Formation energy and density of crystals of space group R-3m

Values of formation energy and density are given for 14 crystals of space group R-3m. All were obtained from PET-OMat-S+D3(BJ) calculations performed with UPET.

| crystal | formation energy (eV/atom) | density (g/cm³) |
|---|---|---|
| MgCl2 | −2.1545 | 2.39 |
| Cs2BrCl | −2.1296 | 3.50 |
| K2BrCl | −2.1130 | 2.43 |
| Sr2PI | −1.5913 | 4.13 |
| Ca2PI | −1.5840 | 3.47 |
| ScGaN2 | −1.1277 | 5.70 |
| NiBr2 | −0.6356 | 5.28 |
| Al3Ga4InN8 | −0.5233 | 6.41 |
| Bi2S3 | −0.4695 | 6.68 |
| NaSbTe2 | −0.4622 | 5.48 |
| HfGe5N8 | −0.3209 | 7.28 |
| Bi2TeSe2 | −0.3080 | 7.75 |
| AlGa4In3N8 | −0.1318 | 7.45 |
| Ge5SnN8 | −0.0718 | 6.66 |

Crystals with a higher formation energy generally have a higher density as well. Contrary to this tendency, the density of NaSbTe2 (5.48 g/cm³) is lower than that of Al3Ga4InN8 (6.41 g/cm³), even though the formation energy of NaSbTe2 (−0.4622 eV/atom) is higher than that of Al3Ga4InN8 (−0.5233 eV/atom).